## Results for crystals that contain hafnium: band gap, elastic constant C11 and Young's modulus

Here we collect 11 crystals that contain hafnium and their band gap, elastic constant C11 and Young's modulus. Every value was calculated with r2SCAN+rVV10, using VASP 6.6.1.

| crystal | structure | band gap (eV) | C11 (GPa) | Young's modulus (GPa) |
|---|---|---|---|---|
| HfB2 | P6/mmm | 0.000 | 633.8 | 585.1 |
| HfO2 | fluorite | 4.337 | 615.8 | 328.6 |
| Hf3NbO8 | Pm-3m | 0.000 | 582.7 | 318.9 |
| HfRh3B | Pm-3m | 0.000 | 450.2 | 298.6 |
| HfRh3 | Cu3Au type | 0.000 | 371.5 | 336.1 |
| ZrHfO4 | I-4m2 | 4.613 | 371.3 | 119.7 |
| HfGeN2 | R-3m | 0.319 | 348.9 | 268.1 |
| HfC | zinc blende | 0.538 | 194.2 | 111.5 |
| HfSeS | R3m | 0.531 | 149.9 | 55.6 |
| Hf2Se3S | P-3m1 | 0.857 | 133.5 | 61.0 |
| Hf3Se5S | P3m1 | 0.779 | 132.6 | 61.4 |

There is a rough trend that the elastic constant C11 is higher where the Young's modulus is higher. The trend breaks for HfRh3 and Hf3NbO8. HfRh3 has a Young's modulus of 336.1 GPa and Hf3NbO8 one of 318.9 GPa, yet the elastic constant C11 is 371.5 GPa for HfRh3 and 582.7 GPa for Hf3NbO8, so lower for HfRh3.